Each row is one of 9 films with (100) faces that contain oxygen, with its minimum direct gap, surface energy, mean nearest-neighbour distance and ionisation energy as calculated with HSE06 in the unnamed plane-wave code.

```
crystal            crystal structure    film  minimum direct gap (eV)  surface energy (J/m²)  mean nearest-neighbour distance (Å)  ionisation energy (eV)
Ga2O3(100)                      Pbcn   3.7 Å                     3.62                  1.277                                1.892                     7.6
ZnGeO3(100)                     Pnma   5.1 Å                     3.26                  0.917                                1.846                     7.3
Zn2GaNO2(100)                 Cmc2_1   9.6 Å                     2.89                  0.817                                1.911                     6.3
Ca2PtO4(100)                    Pbam  11.4 Å                     1.71                  1.960                                2.083                     5.2
SrO2(100)                       Cmcm  10.3 Å                     4.00                  0.388                                1.803                     5.0
Sr2TiO4(100)                  I4/mmm   3.9 Å                     4.12                  0.838                                2.037                     5.0
Sr2ZnCu2S2O2(100)             I4/mmm   7.9 Å                     1.89                  0.799                                2.238                     4.7
Ba2ZrO4(100)                  I4/mmm   4.2 Å                     3.86                  0.702                                2.181                     4.7
Sr3SiO(100)                     Pnma  14.1 Å                     0.42                  0.598                                2.639                     1.9
```

Of all the crystals here, Ca2PtO4(100) gives the highest surface energy, 1.960 J/m², and SrO2(100) the lowest surface energy, 0.388 J/m². Most of the time, the crystal with the higher ionisation energy is also the one with the higher surface energy. Take ZnGeO3(100) and Ca2PtO4(100), though. The ionisation energy of ZnGeO3(100) is higher, 7.3 eV to 5.2 eV, but its surface energy, at 0.917 J/m², is lower than the 1.960 J/m² of Ca2PtO4(100). Next, SrO2(100) and Sr2ZnCu2S2O2(100) give us one more exception. Even though SrO2(100) has the higher ionisation energy (5.0 eV, compared with 4.7 eV for Sr2ZnCu2S2O2(100)), the surface energy of SrO2(100) is lower, at 0.388 J/m² against 0.799 J/m². Here's one grouping: 4 crystals that contain strontium, with a mean surface energy of 0.656 J/m², and the others, with a mean of 1.135 J/m².